This table gives calculated values of the mean nearest-neighbour distance, density, elastic constant C33 and shear modulus for 11 crystals that contain carbon. The calculations used SevenNet-0 and were carried out in SevenNet 0.13.0.

| crystal | mean nearest-neighbour distance (Å) | density (g/cm³) | C33 (GPa) | shear modulus (GPa) |
|---|---|---|---|---|
| Ta6CN2 (P-31m) | 2.1795 | 15.11 | 374.1 | 80 |
| W2MoC3 (P-6m2) | 2.1971 | 13.12 | 775.6 | 137 |
| Hf2CO (P-3m1) | 2.2810 | 13.01 | 282.9 | 70 |
| Hf6TiC7 (R-3m) | 2.2997 | 11.64 | 399.5 | 148 |
| ZrWC (P3m1) | 2.1991 | 10.89 | 392.0 | 67 |
| Hf5Al2C3 (R-3m) | 2.4153 | 10.16 | 236.6 | 62 |
| HfNb2CN2 (P3m1) | 2.2339 | 9.78 | 429.7 | 97 |
| ZrMoCN (R3m) | 2.2035 | 7.87 | 298.5 | 48 |
| NbCrC2 (R-3m) | 2.1293 | 6.99 | 316.2 | 90 |
| Zr4AlInC2 (P-6m2) | 2.5139 | 6.08 | 184.1 | 43 |
| Ti2NbAlC2 (P3m1) | 2.2601 | 5.05 | 250.2 | 74 |

The values of the elastic constant C33 span the interval between 184.1 GPa, found for Zr4AlInC2, and 775.6 GPa, found for W2MoC3. Crystals with a higher shear modulus generally have a higher elastic constant C33 as well, although the relation is not strict.

One deviation concerns NbCrC2 and ZrWC. The shear modulus is higher for NbCrC2, at 90 GPa against 67 GPa, but the elastic constant C33 of NbCrC2, 316.2 GPa, is lower than that of ZrWC, 392.0 GPa. A further exception is found for Ti2NbAlC2 and ZrMoCN: Ti2NbAlC2 has the higher shear modulus of the two (74 GPa against 48 GPa), yet its elastic constant C33 of 250.2 GPa is lower than that of ZrMoCN (298.5 GPa). Taken as a group, the 3 crystals that contain aluminium reach a mean elastic constant C33 of 223.6 GPa. The mean for the rest of the table is 408.6 GPa.